r2SCAN+D3(BJ) calculations in GPAW supplied the volume per atom, formation energy, minimum direct gap and density of the 9 crystals of two elements in the following table.

| crystal | volume per atom (Å³) | formation energy (eV/atom) | minimum direct gap (eV) | density (g/cm³) |
|---|---|---|---|---|
| ZnO (rock salt) | 9.6 | -1.55 | 3.1 | 7.0 |
| ZnO (zinc blende) | 11.6 | -1.63 | 1.2 | 5.8 |
| ZnO (P4_2/mnm) | 12.2 | -1.60 | 1.2 | 5.5 |
| SiH (P-3m1) | 15.8 | 0.05 | 2.4 | 1.5 |
| WSe2 (P6_3/mmc) | 20.5 | -0.63 | 1.6 | 9.2 |
| SnS2 (P6_3mc) | 23.0 | -0.61 | 1.9 | 4.4 |
| SiS2 (Ibam) | 24.1 | -0.81 | 3.4 | 2.1 |
| MgSe (wurtzite) | 25.9 | -1.47 | 3.4 | 3.3 |
| CdBr2 (R-3m) | 29.0 | -1.24 | 3.6 | 5.2 |

No crystal in the table exceeds CdBr2 in volume per atom (29.0 Å³), and none falls below ZnO (rock salt) (9.6 Å³). On the whole, the volume per atom is larger where the minimum direct gap is larger. An exception is ZnO (rock salt): its minimum direct gap is larger than that of WSe2 (3.1 eV against 1.6 eV), yet its volume per atom is smaller (9.6 Å³ against 20.5 Å³).